### Calculated densities of states near the Fermi level of crystals of three elements

Calculations with VASP 6.6.1 at the LDA level furnish the densities of states near the Fermi level of the 14 crystals of three elements collected in the following table. Structural relaxation had been carried out in advance with PBEsol. It should be borne in mind that the mean atomic mass follows from the formula rather than from the calculations.

| crystal | structure | mean atomic mass (u) | DOS within 0.2 eV of the Fermi level (states/eV per atom) |
|---|---|---|---|
| Ti2Si3Ge | C2 | 42 | 0.37 |
| TiAl2Ni | Pmc2_1 | 40 | 0.77 |
| Li2AsCl | P-6m2 | 31 | 0.09 |
| Pt2SiGe | Pmn2_1 | 123 | 0.24 |
| SrCo2P2 | I4/mmm | 53 | 0.81 |
| HfVB2 | Pmn2_1 | 63 | 0.42 |
| BaBiO3 | cubic perovskite | 79 | 0.16 |
| ZnCrTe2 | R-3m | 93 | 0.46 |
| BaCrSb2 | I4/mmm | 108 | 0.76 |
| Ta4Nb2N3 | C2/m | 106 | 0.37 |
| Ni3Cu3Sn2 | Pmm2 | 76 | 0.50 |
| HfTa3Si4 | Pmmm | 104 | 0.40 |
| InPd5As | P4/mmm | 103 | 0.15 |
| AlCo4Mo | F-43m | 60 | 1.39 |

As far as these crystals are concerned, the mean atomic mass and the density of states near the Fermi level seem to vary independently.